This covers 13 crystals of space group P2 that contain silicon. The Young's modulus, bulk modulus and lattice parameter a in the table were all obtained from PET-OMat-S calculations in UPET.

| crystal | Young's modulus (GPa) | bulk modulus (GPa) | a (Å) |
|---|---|---|---|
| WMoSi4 | 323.92 | 205 | 4.62 |
| TaNbWSi6 | 325.98 | 191 | 4.74 |
| TaNbMoSi6 | 321.80 | 187 | 4.74 |
| TaNbVSi6 | 305.52 | 176 | 4.72 |
| TiTaNbSi6 | 289.74 | 164 | 4.78 |
| TiNbVSi6 | 282.11 | 160 | 4.70 |
| HfTiTa2Si8 | 266.80 | 159 | 4.90 |
| Zr2TiMoSi8 | 245.06 | 141 | 6.07 |
| HfMn3Fe3SiGe5 | 212.72 | 136 | 5.04 |
| ZrHfTi2Si4Ge4 | 199.97 | 118 | 6.22 |
| ZrTiSi2Ge2 | 198.19 | 116 | 6.23 |
| Na6WSiO8 | 72.39 | 57 | 5.34 |
| Si4GeSn3 | 86.07 | 56 | 5.93 |

- At the top end for lattice parameter a is ZrTiSi2Ge2 with 6.23 Å. At the bottom is WMoSi4 with 4.62 Å.
- There is a general tendency for the lattice parameter a to be smaller where the bulk modulus is higher, with some exceptions.
- TaNbWSi6 and TiNbVSi6 go against it. The bulk modulus of TaNbWSi6 is higher than that of TiNbVSi6 (191 GPa and 160 GPa), but the lattice parameter a of TaNbWSi6 is larger: 4.74 Å compared with 4.70 Å.
- The mean lattice parameter a is 6.17 Å among the 3 crystals that contain zirconium and 4.95 Å among the remaining ones.